Calculated values of density and estimated Vickers hardness are given below for 10 crystals of space group Cm. All calculations used SevenNet-0 and were run in SevenNet 0.13.0.

\begin{tabular}{lrr}
\hline
crystal & density (g/cm³) & estimated Vickers hardness (GPa) \\
\hline
Al2Ga4As3P3 & 4.055 & 4.7 \\
Al2Ga2Sb3As & 4.648 & 2.8 \\
Si3GeSn6 & 4.879 & 2.3 \\
SiGe8Sn & 4.941 & 2.0 \\
Ga3InSb2P2 & 4.947 & 2.8 \\
Al4GaB3Sb8 & 4.955 & 2.6 \\
AlIn5Sb6 & 5.199 & 1.9 \\
Ge11C & 5.306 & 2.6 \\
AlGaInN3 & 5.533 & 12.3 \\
AlB5Sb6 & 5.686 & 4.9 \\
\hline
\end{tabular}

Comparing density with estimated Vickers hardness across the table shows no obvious pattern. AlB5Sb6 shows the highest density in the table, at 5.686 g/cm³, whilst Al2Ga4As3P3 shows the lowest, at 4.055 g/cm³.

The calculations do not indicate which of these crystals can be made. Some have so far been described only on paper.